The table below lists mean nearest-neighbour distances for 12 crystals that contain vanadium, calculated with MACE-MPA-0 in MACE. Unlike the other columns, mean atomic mass follows from the formula alone.

| crystal | mean nearest-neighbour distance (Å) | mean atomic mass (u) |
|---|---|---|
| V3Re7 (P3m1) | 2.701 | 146 |
| Hf2VCN2 (I4mm) | 2.155 | 75 |
| Hf3V3C4 (P3m1) | 2.136 | 74 |
| V6AuSi (Pm-3) | 2.372 | 66 |
| VCu3 (P4/mmm) | 2.516 | 60 |
| VCr (CsCl type) | 2.530 | 51 |
| TaVO5 (P2/m) | 1.871 | 45 |
| NbVN2 (P4/mmm) | 2.144 | 43 |
| Nb3VO8 (Pmmm) | 2.017 | 38 |
| V2WO8 (Cmm2) | 1.784 | 38 |
| VCr2AlO6 (R3) | 1.960 | 28 |
| VO2 (I4_1/amd) | 1.934 | 28 |

Crystals with a larger mean nearest-neighbour distance mostly have a higher mean atomic mass as well. An exception: VCr has a mean nearest-neighbour distance of 2.530 Å against 2.155 Å for Hf2VCN2, so the larger value, but a mean atomic mass of 51 u against 75 u, which is lower. V3Re7 has the largest mean nearest-neighbour distance, 2.701 Å, and V2WO8 the smallest, 1.784 Å.